This memo reports the substitution energy, density of states near the Fermi level and change in volume per atom of 8 cadmium-doped crystals. All values were calculated with r2SCAN using the unnamed code.

| crystal | crystal structure | defect | substitution energy (eV) | DOS within 0.4 eV of the Fermi level (states/eV per atom) | change in volume (%) |
|---|---|---|---|---|---|
| Mg6AlSn | P-6m2 | Cd-doped, cell of 24 atoms | 0.11 | 0.4 | -0.048 |
| In2Pt | antifluorite | Cd-doped, cell of 24 atoms | 0.36 | 0.4 | -0.067 |
| Sc6In2O | Fm-3m | Cd-doped, cell of 36 atoms | 0.64 | 1.0 | -0.124 |
| AlPd | CsCl type | Cd-doped, cell of 32 atoms | 0.93 | 0.3 | 1.301 |
| Co | fcc | Cd-doped, cell of 27 atoms | 1.57 | 0.7 | 2.716 |
| NbAlRu2 | Heusler | Cd-doped, cell of 32 atoms | 2.64 | 0.2 | 1.041 |
| TiSi | Pnma | Cd-doped, cell of 32 atoms | 2.66 | 0.4 | 2.159 |
| AlCo | CsCl type | Cd-doped, cell of 32 atoms | 2.70 | 0.4 | 1.906 |

In general, crystals with a higher substitution energy also have a larger change in volume per atom, although the relation is not strict. The tendency is not followed by Cd-doped Sc6In2O and Cd-doped Mg6AlSn. Here Cd-doped Sc6In2O has the higher substitution energy, 0.64 eV compared with 0.11 eV, while its change in volume per atom of -0.124 % is smaller than the value of -0.048 % for Cd-doped Mg6AlSn.

Another case of this kind is found in Cd-doped AlCo and Cd-doped Co. The substitution energy of Cd-doped AlCo, 2.70 eV, is higher than that of Cd-doped Co, 1.57 eV. Nevertheless, the change in volume per atom of Cd-doped AlCo (1.906 %) is smaller than that of Cd-doped Co (2.716 %). The highest substitution energy in the table belongs to Cd-doped AlCo (2.70 eV). The lowest belongs to Cd-doped Mg6AlSn (0.11 eV).

All defects considered are neutral. Their energies are given for atoms exchanged with the pure elements.